### Computed mean nearest-neighbour distance, band gap and ionisation energy of films with (100) faces

The mean nearest-neighbour distance, band gap and ionisation energy in the following table are calculated values. They were obtained with PBE in CP2K for 9 films with (100) faces.

| crystal | crystal structure | film | mean nearest-neighbour distance (Å) | band gap (eV) | ionisation energy (eV) |
|---|---|---|---|---|---|
| Al3AsP2(100) | – | 8 Å, As at the surface | 2.3643 | 1.30 | 5.538 |
| HfO2(100) | P4_2/nmc | 7.1 Å | 2.0006 | 3.93 | 6.032 |
| K5Br2Cl3(100) | C2/m | 13.3 Å | 3.1004 | 3.69 | 6.179 |
| ScGaO3(100) | C2/m | 12.7 Å | 1.9101 | 3.39 | 6.597 |
| HfTiO4(100) | C2 | 7.3 Å | 1.8797 | 3.05 | 7.687 |
| TiO2(100) | Pbcn | 6.8 Å | 1.8437 | 2.47 | 7.785 |
| SnO2(100) | rutile | 12.1 Å | 2.0814 | 0.94 | 8.107 |
| SiO2(100) | P4_12_12 | 7.5 Å | 1.6282 | 6.17 | 8.159 |
| GeO2(100) | rutile | 4.4 Å | 1.8424 | 2.35 | 8.529 |

The highest ionisation energy in the table belongs to GeO2(100) and the lowest ionisation energy to Al3AsP2(100). Crystals with a higher ionisation energy tend to have a smaller mean nearest-neighbour distance. One exception is SnO2(100), whose ionisation energy of 8.107 eV is higher than the 6.597 eV of ScGaO3(100), whilst its mean nearest-neighbour distance, 2.0814 Å, is larger than 1.9101 Å.